**Maximum atomic spin moments of crystals that contain manganese**

Below are maximum atomic spin moments for 12 crystals that contain manganese. They come from calculations with LAK, carried out in VASP. All structures had first been relaxed using PBEsol. The mean atomic masses were worked out from the formulas alone.

<table>
<tr><th>crystal</th><th>structure</th><th>max. spin moment of an atom (μB)</th><th>mean atomic mass (u)</th></tr>
<tr><td>MnNi3F8</td><td>P2/m</td><td>4.6</td><td>31.92</td></tr>
<tr><td>Mn3SeO6</td><td>R3</td><td>4.5</td><td>33.98</td></tr>
<tr><td>Li3Mn3SbO8</td><td>C2/m</td><td>4.5</td><td>29.03</td></tr>
<tr><td>MnCdTe2</td><td>R3m</td><td>4.4</td><td>105.64</td></tr>
<tr><td>MnZn4Se5</td><td>R3m</td><td>4.4</td><td>71.13</td></tr>
<tr><td>MnHgTe2</td><td>Pmmm</td><td>4.3</td><td>127.68</td></tr>
<tr><td>MnIn2SnTe4</td><td>I-42m</td><td>4.3</td><td>114.21</td></tr>
<tr><td>ScMn2InO6</td><td>P-3m1</td><td>3.7</td><td>36.56</td></tr>
<tr><td>Mn6Fe3Si2Ge</td><td>P-3m1</td><td>2.9</td><td>52.16</td></tr>
<tr><td>SrMnO3</td><td>P6_3/mmc</td><td>2.8</td><td>38.11</td></tr>
<tr><td>MnS2</td><td>Pnma</td><td>2.8</td><td>39.69</td></tr>
<tr><td>Mn2AlB2</td><td>Cmmm</td><td>2.5</td><td>31.70</td></tr>
</table>

The maximum atomic spin moment is largest for MnNi3F8, with 4.6 μB, and smallest for Mn2AlB2, with 2.5 μB. There is no clear link between mean atomic mass and maximum atomic spin moment in this set. MnNi3F8 and Mn2AlB2 have nearly the same mean atomic mass (31.92 u and 31.70 u), but their maximum atomic spin moments differ clearly, 4.6 μB against 2.5 μB.

It should be kept in mind that calculations like these do not show which of the crystals can be made. Some have so far been described only on paper.